What follows is a table of Fermi velocity, c-axis Drude plasma energy and c-axis product of resistivity and mean free path for 6 crystals of space group P4/mmm, computed with r2SCAN in VASP. Unlike the other columns, the mean atomic mass is simply worked out from the formula and is not a computed result.

\begin{tabular}{lrrrr}
\hline
crystal & mean Fermi velocity (×10⁵ m/s) & c-axis Drude plasma energy (eV) & c-axis product of resistivity and mean free path (×10⁻¹⁶ Ω m²) & mean atomic mass (u) \\
\hline
CuAu & 11.73 & 8.47 & 9.02 & 130 \\
Zn2CuAg & 12.58 & 8.68 & 9.08 & 76 \\
AgAu2Sn & 10.41 & 6.91 & 11.67 & 155 \\
In2CuIr & 4.57 & 4.67 & 15.52 & 121 \\
CuMo & 5.92 & 4.68 & 12.10 & 80 \\
La2CuAu & 4.63 & 4.75 & 14.18 & 135 \\
\hline
\end{tabular}

The Fermi velocity and the c-axis Drude plasma energy mostly move together in this table, with a higher Fermi velocity usually meaning a higher c-axis Drude plasma energy. An example that does not fit is CuMo, whose Fermi velocity of 5.92 ×10⁵ m/s is higher than the 4.63 ×10⁵ m/s of La2CuAu, while its c-axis Drude plasma energy, at 4.68 eV, is lower than the 4.75 eV of La2CuAu. Zn2CuAg has the highest Fermi velocity in the table, at 12.58 ×10⁵ m/s. The lowest Fermi velocity belongs to In2CuIr, at 4.57 ×10⁵ m/s.